Here are the maximum shift of a host atom, maximum gap near the Fermi level and outward shift of the neighbours for 9 point defects in crystals that contain indium. All values were calculated with r2SCAN, using VASP.

\begin{tabular}{lrrrrr}
\hline
crystal & crystal structure & defect & max. shift of a host atom (Å) & max. gap near the Fermi level (eV) & mean outward shift of neighbours (Å) \\
\hline
InAgSe2 & I-42d & Ag-on-Se antisite, cell of 32 atoms & 0.5 & 0.6 & 0.09 \\
ScAlIn2O6 & R3 & Al-on-In antisite (site 2 of 2), cell of 40 atoms & 0.2 & 3.5 & -0.18 \\
Al3Ga2In2Sb7 & R3m & Ga-on-In antisite (site 1 of 2), cell of 42 atoms & 0.2 & 0.4 & -0.13 \\
AlIn2SbP2 & Imm2 & In-on-Al antisite, cell of 30 atoms & 0.2 & 0.7 & 0.15 \\
ScInN2 & C2/m & N vacancy (next to 4 In and 2 Sc), cell of 23 atoms & 0.2 & 0.3 & 0.00 \\
Al5InAs5P & Cm & In-on-Al antisite (site 3 of 5), cell of 36 atoms & 0.1 & 1.6 & 0.14 \\
AlIn2Sb3 & I-4m2 & Al-on-In antisite, cell of 30 atoms & 0.1 & 0.7 & -0.13 \\
GaIn2P3 & Imm2 & Ga-on-P antisite (next to 2 Ga and 2 In), cell of 30 atoms & 0.1 & 0.9 & 0.06 \\
YSc2InN4 & P2/m & In-on-Sc antisite (site 1 of 2), cell of 32 atoms & 0.1 & 1.3 & 0.05 \\
\hline
\end{tabular}

The outward shift of the neighbours ranges from -0.18 Å for the Al-on-In antisite in ScAlIn2O6 to 0.15 Å for the In-on-Al antisite in AlIn2SbP2. I don't see a clear connection between the maximum shift of a host atom and the outward shift of the neighbours in these results.